The following 8 point defects in crystals that contain mercury were calculated with r2SCAN in VASP 6.6.1, and the table gives their substitution energy, change in volume per atom, distance to the site's neighbours and maximum atomic spin moment.

\begin{tabular}{lrrrrrr}
\hline
crystal & crystal structure & defect & substitution energy (eV) & change in volume (\%) & mean distance to neighbours (Å) & max. spin moment of an atom (μB) \\
\hline
Al2Hg3S6 & R3 & Sn-doped, cell of 33 atoms & 2.61 & 1.7 & 2.6174 & 0.19 \\
Na4HgP2 & R-3m & Sn-doped, cell of 28 atoms & 1.66 & 3.7 & 2.6555 & 0.26 \\
Hg3S2Cl2 & I2\_13 & As-doped, cell of 28 atoms & 1.44 & 1.6 & 2.5112 & 0.30 \\
HgS & P3\_221 & As-doped, cell of 24 atoms & 1.32 & 0.7 & 2.5000 & 0.34 \\
Cd2HgF6 & P-3m1 & Cu-doped, cell of 36 atoms & 2.71 & -0.5 & 2.2869 & 0.79 \\
Cu2HgSnS4 & I-42m & V-doped, cell of 32 atoms & -1.31 & -1.9 & 2.2553 & 1.30 \\
Hg2Pt & P4/mmm & Co-doped, cell of 24 atoms & 1.11 & -1.1 & 2.7930 & 1.74 \\
Cr2HgS4 & spinel & In-doped, cell of 28 atoms & -0.67 & 0.5 & 2.4802 & 3.12 \\
\hline
\end{tabular}

In this table the maximum atomic spin moment is largest for In-doped Cr2HgS4 and smallest for Sn-doped Al2Hg3S6, with values of 3.12 μB and 0.19 μB. The maximum atomic spin moment and the change in volume per atom broadly move in opposite directions: a larger maximum atomic spin moment usually comes with a smaller change in volume per atom. The tendency does not hold for In-doped Cr2HgS4 compared with V-doped Cu2HgSnS4. With a larger maximum atomic spin moment (3.12 μB, against 1.30 μB for V-doped Cu2HgSnS4), In-doped Cr2HgS4 has a larger change in volume per atom, 0.5 % against -1.9 %. Energies are for neutral defects, with the pure elements as the source and sink of exchanged atoms.